## The substitution energy and distance to the site's neighbours of arsenic-doped crystals that contain carbon

For 9 arsenic-doped crystals that contain carbon, we calculated the substitution energy and distance to the site's neighbours with PBEsol, using the unnamed plane-wave code. The results are collected in the table that follows.

| crystal | crystal structure | defect | substitution energy (eV) | mean distance to neighbours (Å) |
|---|---|---|---|---|
| MgCN2 | R-3m | As-doped, cell of 64 atoms | 4.4 | 1.72 |
| NiCN2 | Cmcm | As-doped, cell of 32 atoms | 2.6 | 1.76 |
| TaC | rock salt | As-doped, cell of 54 atoms | 4.8 | 2.18 |
| Si3C | Pm | As-doped, cell of 24 atoms | 1.3 | 2.22 |
| Nb2WSi3C6 | P3m1 | As-doped, cell of 48 atoms | 1.9 | 2.23 |
| Si4GeC3 | Amm2 | As-doped, cell of 32 atoms | -0.7 | 2.26 |
| TiSiC2 | P3m1 | As-doped, cell of 48 atoms | 1.9 | 2.30 |
| Si5Ge3C2 | Cm | As-doped, cell of 30 atoms | -0.1 | 2.35 |
| Sc4C3 | I-43d | As-doped, cell of 28 atoms | -0.1 | 2.50 |

As a rule of thumb, the substitution energy runs against the distance to the site's neighbours here. A crystal whose distance to the site's neighbours is larger mostly has a substitution energy that is lower. Compare As-doped TiSiC2 and As-doped Si3C: the distance to the site's neighbours is larger for As-doped TiSiC2 (2.30 Å, against 2.22 Å), while the substitution energy is higher (1.9 eV, against 1.3 eV). No crystal here exceeds As-doped Sc4C3 in distance to the site's neighbours, which reaches 2.50 Å, and none falls below As-doped MgCN2, at 1.72 Å. The defects considered here are neutral, and their energies refer to atoms exchanged with the pure elements.